## Table of Poisson's ratio, elastic constant C11 and band gap for crystals of space group I4_1md that contain tellurium

The table lists Poisson's ratio, elastic constant C11 and band gap for 6 crystals of space group I4_1md that contain tellurium, calculated with PBEsol in VASP 6.6.1.

| crystal | Poisson's ratio | C11 (GPa) | band gap (eV) |
|---|---|---|---|
| Ga2TeS2 | 0.209 | 58.6 | 1.99 |
| Al2TeS2 | 0.210 | 60.6 | 2.56 |
| Ga2TeSe2 | 0.221 | 53.4 | 1.57 |
| BaPdTe | 0.317 | 93.8 | 0.34 |
| SrPdTe | 0.338 | 93.3 | 0.00 |
| CaPdTe | 0.379 | 89.5 | 0.00 |

Averaged over the 3 crystals that contain palladium, the band gap is 0.11 eV. The remaining entries average 2.04 eV. As a rule, the entries with higher Poisson's ratios show smaller band gaps. The trend breaks for Al2TeS2 and Ga2TeS2. Although the Poisson's ratio of Al2TeS2 is higher, at 0.210 against 0.209, its band gap of 2.56 eV is larger than the 1.99 eV of Ga2TeS2.